In the table below, 11 point defects in crystals that contain chlorine are listed together with their gap between filled and empty levels and maximum atomic spin moment, which were calculated with PBE using CP2K. All calculations were performed on structures previously relaxed with r2SCAN.

```
crystal      crystal structure                                      defect  gap between filled and empty levels (eV)  max. spin moment of an atom (μB)
Li6VCl8                  Fm-3m  Cl vacancy (5-fold site), cell of 29 atoms                                      0.99                              3.75
KNa4Cl5                   R-3m                  Cd-doped, cell of 30 atoms                                      0.16                              0.80
RbNiCl3               P6_3/mmc                Rb vacancy, cell of 29 atoms                                      0.00                              1.33
LiCl                 rock salt                  Mg-doped, cell of 54 atoms                                      0.34                              0.97
CsCl                 CsCl type            F interstitial, cell of 33 atoms                                      0.85                              0.36
LaCl3                   P6_3/m                Cl vacancy, cell of 23 atoms                                      0.51                              0.38
SrCl2                 fluorite                  Ag-doped, cell of 24 atoms                                      0.00                              0.20
Cu2WP2Cl2                    –         Cl vacancy, sheet, cell of 27 atoms                                      0.14                              0.64
BaClF                   P4/nmm                Ba vacancy, cell of 23 atoms                                      0.00                              0.00
Cs2ReCl6                 Fm-3m                Cs vacancy, cell of 35 atoms                                      0.00                              2.27
Rb2SnBr3Cl3               Fmm2           Cl interstitial, cell of 37 atoms                                      0.29                              0.47
```

No clear relation between the gap between filled and empty levels and the maximum atomic spin moment is seen in this table.